The following table covers 11 point defects in crystals that contain gallium and gives their change in volume per atom and distance to the site's neighbours as calculated with PET-OMat-S in UPET 0.3.1.

```
crystal,crystal structure,defect,change in volume (%),mean distance to neighbours (Å)
Al2GaSb3,P3m1,"Zn-doped, cell of 36 atoms",-0.2,2.660
GaInSb2,P3m1,"Pb-doped, cell of 36 atoms",0.9,2.944
Al6Ga,R-3m,"Pb-doped, cell of 28 atoms",4.3,2.990
AlGa3P4,P-4m2,"C-doped, cell of 32 atoms",-2.9,2.049
GaAl3As4,P2/m,"Pb-doped, cell of 32 atoms",2.7,2.876
GaFe3O6,R3,"Ge-doped, cell of 40 atoms",-0.1,1.952
GaIn5SbP5,P3m1,5% Se,1.0,2.756
AlGaCu2Se4,I-4,"Te-doped, cell of 32 atoms",1.5,2.586
Ga3Sb2As,P3m1,"Te-doped, cell of 24 atoms",3.0,2.805
Ga3In2AsN4,P1,"Be-doped, cell of 30 atoms",-2.4,1.819
AgGaS2,I-42d,12.5% Pt,-1.1,2.409
```

The change in volume per atom and the distance to the site's neighbours mostly increase together across the table. Ge-doped GaFe3O6 and AgGaS2 with 12.5% Pt go the other way. Ge-doped GaFe3O6 has the larger change in volume per atom, -0.1 % against -1.1 %, and still its distance to the site's neighbours is smaller, 1.952 Å against 2.409 Å. Another exception involves Te-doped AlGaCu2Se4 and Pb-doped GaInSb2. Te-doped AlGaCu2Se4 shows the larger change in volume per atom, 1.5 % versus 0.9 %, but its distance to the site's neighbours of 2.586 Å is smaller than the 2.944 Å of Pb-doped GaInSb2.